# Crystals of space group P3m1: transverse speed of sound, Young's modulus and longitudinal speed of sound

We take 15 crystals of space group P3m1 and compare their transverse speed of sound, Young's modulus and longitudinal speed of sound, calculated with PET-MAD-S 1.6 using UPET. Mean atomic mass is read off the composition, so it is not a result of the runs.

```
crystal       transverse speed of sound (km/s)  Young's modulus (GPa)  mean atomic mass (u)  longitudinal speed of sound (km/s)
AuPdSnSb                                  1.25                  45.13                135.97                                 3.1
Hg4Se3S                                   1.37                  39.46                133.92                                 3.0
Zr3HfRe8                                  1.39                  84.41                161.82                                 3.5
MgHg5Se3S3                                1.43                  38.42                113.36                                 3.2
InCuTe2                                   1.70                  45.65                108.39                                 3.4
CdPbSeS                                   1.75                  58.56                107.66                                 3.5
Zn2Cd2TeSe2S                              1.94                  53.08                 84.15                                 3.8
In6AsP5                                   2.43                  74.81                 76.56                                 4.6
Sr3CaMg8                                  2.77                  41.29                 41.45                                 4.6
Ga3In3AsP5                                2.84                  93.67                 65.29                                 5.0
Zn2BeS3                                   3.36                 105.98                 39.33                                 6.1
MgSnN2                                    3.57                 164.60                 42.76                                 6.5
HfNbCN                                    3.96                 421.58                 74.35                                 6.8
YScAlN3                                   4.95                 300.33                 33.81                                 8.4
NbSi2C3                                   5.05                 285.50                 30.85                                 9.0
```

As the Young's modulus goes up, the longitudinal speed of sound mostly goes up with it. Take Zr3HfRe8 and Sr3CaMg8: the Young's modulus is higher for Zr3HfRe8 (84.41 GPa against 41.29 GPa), but the longitudinal speed of sound is lower (3.5 km/s against 4.6 km/s). The 3 crystals that contain nitrogen have a mean Young's modulus of 295.50 GPa. For the others it is 80.50 GPa. Looking at Young's modulus, the range runs from 38.42 GPa for MgHg5Se3S3 up to 421.58 GPa for HfNbCN.